### Crystals that contain oxygen compared by maximum zone-centre phonon frequency without LO shift, band gap and minimum optical phonon frequency

For 13 crystals that contain oxygen, we calculated the maximum zone-centre phonon frequency without LO shift, band gap and minimum optical phonon frequency with PBEsol in the unnamed code, and the results are listed in the table.

```
crystal                max. phonon at Γ, no LO shift (cm⁻¹)  band gap (eV)  min. optical phonon at Γ (cm⁻¹)
MnO (P4_2/mmc)                                        627.6          0.000                           202.33
LiCr3O8 (Pnnm)                                       1049.8          0.410                           108.89
La2Ag2Si3O10 (I4/mmm)                                 984.6          0.984                            25.88
Zn3SnO4 (P4/mmm)                                      517.2          0.000                          -284.41
TaPb2BiO6 (I4/m)                                      764.2          1.270                          -128.35
K2NbVO6 (Pm)                                          907.7          0.834                          -323.59
HfSi3O8 (C2/m)                                        876.5          3.398                           -32.24
ZrHf2Pb3O9 (Cm)                                       780.2          2.982                            33.39
SrTa2PbO6 (P4/mmm)                                    671.9          0.000                            30.45
GaI3O9 (P6_3)                                         792.0          3.110                            66.38
Zn3CdO4 (P4/mmm)                                      507.5          0.000                            75.03
CoAgO2 (P6_3/mmc)                                     643.9          0.263                            43.83
CO2 (P3_221)                                         1176.5          6.142                           199.52
```

As a rule, the crystals with a higher maximum zone-centre phonon frequency without LO shift also have a larger band gap, though the rule is not strict. The tendency does not hold everywhere. Take LiCr3O8 and ZrHf2Pb3O9: LiCr3O8 has the higher maximum zone-centre phonon frequency without LO shift, 1049.8 cm⁻¹ against 780.2 cm⁻¹, but its band gap of 0.410 eV is smaller than the 2.982 eV of ZrHf2Pb3O9. The highest maximum zone-centre phonon frequency without LO shift in the table belongs to CO2, at 1176.5 cm⁻¹, and the lowest to Zn3CdO4, at 507.5 cm⁻¹. With PBEsol, calculated band gaps usually come out smaller than measured ones. Whenever the phonon table shows a negative frequency, keep in mind that it is really an imaginary one. Its presence means that this form of the structure is not stable.